**Density of states near the Fermi level, density and volume per atom across crystals of three elements**

The rows hold 12 crystals of three elements. Their density of states near the Fermi level, density and volume per atom are calculated values, obtained with PBE+D3(BJ) in VASP. The mean atomic masses need no calculation. The formulas fix them.

<table>
<tr><th>crystal</th><th>DOS within 0.2 eV of the Fermi level (states/eV per atom)</th><th>density (g/cm³)</th><th>volume per atom (Å³)</th><th>mean atomic mass (u)</th></tr>
<tr><td>CuSiO3 (Pmn2_1)</td><td>0.369</td><td>3.8</td><td>12.192</td><td>28</td></tr>
<tr><td>CoNiO4 (R-3m)</td><td>0.402</td><td>5.0</td><td>10.153</td><td>30</td></tr>
<tr><td>Nb2TeS3 (P3m1)</td><td>0.961</td><td>5.6</td><td>20.157</td><td>68</td></tr>
<tr><td>As3Se2S (P-3m1)</td><td>0.552</td><td>5.7</td><td>20.083</td><td>69</td></tr>
<tr><td>NbBiC2 (P3m1)</td><td>0.427</td><td>7.9</td><td>17.105</td><td>81</td></tr>
<tr><td>Fe4Te3Se (P4mm)</td><td>0.665</td><td>7.3</td><td>19.576</td><td>86</td></tr>
<tr><td>LuNbSe4 (P-6m2)</td><td>1.070</td><td>6.9</td><td>23.289</td><td>97</td></tr>
<tr><td>In2BiF (P4/nmm)</td><td>0.272</td><td>7.5</td><td>25.485</td><td>114</td></tr>
<tr><td>VBiTe4 (P-6m2)</td><td>0.580</td><td>7.9</td><td>27.008</td><td>128</td></tr>
<tr><td>Hf2SnTe6 (P-3m1)</td><td>0.334</td><td>7.7</td><td>29.656</td><td>138</td></tr>
<tr><td>NbPt2Te6 (C2/m)</td><td>0.732</td><td>9.1</td><td>25.436</td><td>139</td></tr>
<tr><td>In2AgBi2 (I4mm)</td><td>0.527</td><td>9.7</td><td>25.886</td><td>151</td></tr>
</table>

Volume per atom and mean atomic mass go together, as a rule. A larger volume per atom mostly comes with a higher mean atomic mass. Compare Nb2TeS3 with NbBiC2. The volume per atom is 20.157 Å³ for Nb2TeS3 and 17.105 Å³ for NbBiC2. The mean atomic mass is 68 u and 81 u. So Nb2TeS3 has the larger volume per atom and yet the lower mean atomic mass.